# Point defects in crystals that contain germanium: calculated substitution energy, change in volume per atom and distance to the site's neighbours

The following table contains calculated values of the substitution energy, change in volume per atom and distance to the site's neighbours for 11 point defects in crystals that contain germanium. The calculations were performed in UPET 0.3.1 with PET-OMAD-S+D3(BJ).

| crystal | crystal structure | defect | substitution energy (eV) | change in volume (%) | mean distance to neighbours (Å) |
|---|---|---|---|---|---|
| MgGeP2 | I-42d | Bi-doped, cell of 32 atoms | 1.561 | 2.4 | 2.6023 |
| GeSiC2 | P-6m2 | As-doped, cell of 36 atoms | 1.240 | 2.0 | 2.2398 |
| Ru4Si3Ge | R3 | In-doped, cell of 32 atoms | 1.703 | 1.5 | 2.7523 |
| SiGe7 | Pmn2_1 | Al-doped, cell of 32 atoms | 0.326 | 0.6 | 2.4166 |
| Ge5Sn3 | P3m1 | Tl-doped, cell of 32 atoms | 0.933 | 0.2 | 2.5937 |
| Si7Ge2C3 | Cm | As-doped, cell of 36 atoms | 0.087 | 0.2 | 2.3474 |
| Ti4GeC3 | P-43m | As-doped, cell of 32 atoms | −1.821 | −0.1 | 2.3805 |
| ZnCu2GeS4 | I-42m | Si-doped, cell of 40 atoms | −0.858 | −0.7 | 2.1463 |
| GeSn3O8 | Cmmm | Ga-doped, cell of 24 atoms | 1.314 | −1.8 | 1.9971 |
| Si7Ge6C | R3 | B-doped, cell of 28 atoms | 0.372 | −2.8 | 2.0748 |
| GeC | P3m1 | B-doped, cell of 30 atoms | 0.856 | −3.0 | 1.7319 |

A tendency is apparent: where the change in volume per atom is larger, the distance to the site's neighbours is usually larger as well. This does not hold for As-doped GeSiC2 and Tl-doped Ge5Sn3. The change in volume per atom is 2.0 % for As-doped GeSiC2 and 0.2 % for Tl-doped Ge5Sn3, whereas the distance to the site's neighbours is 2.2398 Å for As-doped GeSiC2 and 2.5937 Å for Tl-doped Ge5Sn3, so that the distance to the site's neighbours of As-doped GeSiC2 is smaller. At 2.7523 Å, the distance to the site's neighbours of In-doped Ru4Si3Ge is the largest in this set. That of B-doped GeC, at 1.7319 Å, is the smallest. Averaged over the 5 crystals that contain carbon, the distance to the site's neighbours is 2.1549 Å. For the others, the average is 2.4181 Å.

The energies listed are for neutral defects, where atoms are exchanged with the pure elements.